For 7 crystals of space group Pm-3m, the Debye temperature, volume per atom and density of states near the Fermi level were calculated with r2SCAN using VASP. The results are given below.

```
crystal  elastic Debye temperature (K)  volume per atom (Å³)  DOS within 0.2 eV of the Fermi level (states/eV per atom)
Ti3TaC4                            793                 10.44                                                        0.2
Zr3TaC4                            680                 12.51                                                        0.2
Hf3TaC4                            575                 12.04                                                        0.2
Ge                                 271                 19.17                                                        0.4
NbO                                668                 12.50                                                        0.3
KB6                               1039                 10.68                                                        0.2
Mg3GaAs                            297                 24.42                                                        0.5
```

The volume per atom is mostly smaller where the Debye temperature is higher, though not in every case. The tendency does not hold for Zr3TaC4 and Hf3TaC4. Although Zr3TaC4 has the higher Debye temperature, 680 K compared with 575 K, its volume per atom of 12.51 Å³ is larger than the 12.04 Å³ of Hf3TaC4. The highest Debye temperature in the table belongs to KB6, at 1039 K. The lowest Debye temperature belongs to Ge, at 271 K. In the series Ti3TaC4 793 K, Zr3TaC4 680 K, Hf3TaC4 575 K, one element is replaced by the next one down its group, and the Debye temperature falls at each step.